### Crystals that contain indium: formation energy, effective hole mass and effective electron mass

The table below lists 8 crystals that contain indium with their formation energy, effective hole mass and effective electron mass, all of them calculated with revPBE in GPAW 26.7.0.

| crystal | structure | formation energy (eV/atom) | hole mass (mₑ) | electron mass (mₑ) |
|---|---|---|---|---|
| ScInO3 | R3c | -2.3550 | 1.89 | 0.399 |
| YSc2InN4 | P4mm | -1.1119 | 0.40 | 0.289 |
| Al2GaInO6 | R3 | -2.1078 | 1.84 | 0.276 |
| AlInO3 | R-3c | -1.9851 | 1.76 | 0.257 |
| Al2GaInN4 | P3m1 | -0.5380 | 0.62 | 0.178 |
| GaInO3 | R3c | -1.4978 | 1.57 | 0.159 |
| LiInTe2 | P-4m2 | -0.6555 | 0.36 | 0.142 |
| ZnIn2S4 | spinel | -0.5745 | 1.03 | 0.114 |

Of all the crystals here, the formation energy is highest for Al2GaInN4 (-0.5380 eV/atom) and lowest for ScInO3 (-2.3550 eV/atom). Looking across the table, a larger effective hole mass tends to come with a lower formation energy. An exception is Al2GaInN4: its effective hole mass is larger than that of LiInTe2 (0.62 mₑ against 0.36 mₑ), yet its formation energy is higher (-0.5380 eV/atom against -0.6555 eV/atom).

Keep in mind that the calculations say nothing about whether each crystal can be made, and some of these exist only on paper.